We calculated the volume per atom, estimated Vickers hardness and Debye temperature of 18 crystals of space group R3m with PET-MAD-S 1.6 in UPET and list the results below.

| crystal | volume per atom (Å³) | estimated Vickers hardness (GPa) | elastic Debye temperature (K) |
|---|---|---|---|
| In2SbAs | 31.59 | 3.2 | 206.0 |
| Al3GaInSb5 | 30.46 | 3.8 | 243.6 |
| GaIn6As7 | 27.63 | 3.9 | 237.5 |
| AlGa3InSb5 | 30.22 | 3.9 | 234.6 |
| AlIn4As4P | 26.72 | 4.2 | 260.9 |
| Al3GaSb3As | 27.68 | 4.5 | 284.3 |
| Ga3In2SbAs4 | 26.26 | 4.6 | 262.7 |
| GaIn3SbP3 | 26.37 | 4.6 | 276.8 |
| Al2GaIn2As5 | 25.06 | 4.9 | 295.0 |
| Al2Ga2InAs5 | 23.95 | 5.5 | 318.9 |
| Ga4SbAs2P | 23.60 | 6.0 | 320.2 |
| Al5Ga2As5P2 | 22.18 | 6.3 | 391.0 |
| Ga2AsP | 21.49 | 6.7 | 364.1 |
| Ga5As2P3 | 21.22 | 6.9 | 374.5 |
| AlInB2As4 | 19.31 | 7.0 | 377.5 |
| Al3B2As2P3 | 17.76 | 9.6 | 560.3 |
| Ga3In2N5 | 13.02 | 11.7 | 488.5 |
| AlB4N5 | 6.76 | 36.4 | 1452.0 |

The lowest Debye temperature, 206.0 K, belongs to In2SbAs, and the highest, 1452.0 K, to AlB4N5. Ordered by Debye temperature, the crystals fall roughly into the same order of estimated Vickers hardness. Compared with Ga5As2P3, Al5Ga2As5P2 has a higher Debye temperature (391.0 K against 374.5 K) but a lower estimated Vickers hardness (6.3 GPa against 6.9 GPa), contrary to the trend. Splitting the table into the 3 crystals that contain boron and the rest gives a mean Debye temperature of 796.6 K for the first group and 303.9 K for the second.